## Table of density, formation energy and mean nearest-neighbour distance for crystals of three elements

So far I have finished 7 crystals of three elements. The table shows their density, formation energy and mean nearest-neighbour distance, all calculated with r2SCAN+D3(BJ)-ATM+SOC in the unnamed plane-wave code.

| crystal | structure | density (g/cm³) | formation energy (eV/atom) | mean nearest-neighbour distance (Å) |
|---|---|---|---|---|
| Be5CdTe6 | P31m | 5.308 | -0.427 | 2.465 |
| Zn5CdTe6 | P31m | 5.710 | -0.524 | 2.648 |
| Pt3SnS8 | P-3m1 | 6.592 | -0.553 | 2.407 |
| PtSn3S8 | P-3m1 | 5.055 | -0.584 | 2.471 |
| InB5N6 | P3m1 | 3.274 | -0.636 | 1.616 |
| ScB5N6 | P3m1 | 2.392 | -0.835 | 1.546 |
| Ta2NbN3 | R32 | 12.808 | -1.379 | 2.216 |

As far as I can see, the formation energy tends to follow the mean nearest-neighbour distance: where the mean nearest-neighbour distance is larger, the formation energy is usually higher too. The trend fails for Zn5CdTe6 and Be5CdTe6. Zn5CdTe6 leads in mean nearest-neighbour distance, 2.648 Å to 2.465 Å, and yet its formation energy of -0.524 eV/atom is lower than the -0.427 eV/atom of Be5CdTe6.

Among these results, Ta2NbN3 has the lowest formation energy (-1.379 eV/atom) and Be5CdTe6 the highest formation energy (-0.427 eV/atom). Among the crystals that contain nitrogen, 3 in all, the formation energy averages -0.950 eV/atom, against -0.522 eV/atom for the others.